## Crystals of four elements, calculated volume per atom and formation energy

This table holds calculated volume per atom and formation energy for 8 crystals of four elements. The method was PBE+D3(BJ), and the program was VASP 6.6.1. Mean atomic mass comes from the formula, not from the calculations.

| crystal | structure | volume per atom (Å³) | formation energy (eV/atom) | mean atomic mass (u) |
|---|---|---|---|---|
| Zr2W2Se3S5 | P3m1 | 20.343 | −1.016 | 79 |
| Ti2ReWS8 | P3m1 | 17.731 | −0.962 | 60 |
| Mo4TeSe2S5 | Pm | 18.682 | −0.811 | 69 |
| ScAl2B3N6 | Amm2 | 9.278 | −0.751 | 18 |
| Nb2WMoSe8 | Pmm2 | 20.361 | −0.726 | 91 |
| NbRe3Se2S6 | P3m1 | 17.795 | −0.522 | 83 |
| Re3WSe5S3 | Pm | 18.767 | −0.374 | 103 |
| Au4C2N3F3 | P-62m | 15.691 | 0.541 | 76 |

In most cases, where the mean atomic mass is higher, the volume per atom is larger. The trend fails for NbRe3Se2S6 against Zr2W2Se3S5. Mean atomic mass: 83 u and 79 u. Volume per atom: 17.795 Å³ and 20.343 Å³. The volume per atom of NbRe3Se2S6 is smaller despite the higher mean atomic mass.